# Formation energy and mean nearest-neighbour distance of crystals of space group I4/mcm

These are calculated values, not measured ones: formation energy and mean nearest-neighbour distance for 9 crystals of space group I4/mcm, computed with SevenNet-l3i5 using SevenNet 0.13.0.

| crystal | formation energy (eV/atom) | mean nearest-neighbour distance (Å) |
|---|---|---|
| Sc2Co | −0.289 | 2.71 |
| WAs2 | −0.009 | 2.55 |
| FeSn2 | 0.016 | 2.75 |
| WSb2 | 0.264 | 2.89 |
| CaOsO3 | −1.688 | 2.07 |
| Tl3SeO4F | −1.030 | 2.19 |
| WP2 | −0.298 | 2.31 |
| Al5Ir | −0.530 | 2.58 |
| SrZrO3 | −3.232 | 2.22 |

- There is a tendency for the formation energy to be higher where the mean nearest-neighbour distance is larger.
- An exception to this is Sc2Co compared with WAs2. Its mean nearest-neighbour distance is larger (2.71 Å against 2.55 Å), and still its formation energy (−0.289 eV/atom) is lower than that of WAs2 (−0.009 eV/atom).
- The series WP2 −0.298 eV/atom, WAs2 −0.009 eV/atom, WSb2 0.264 eV/atom changes one element down a group, and the formation energy increases at every step.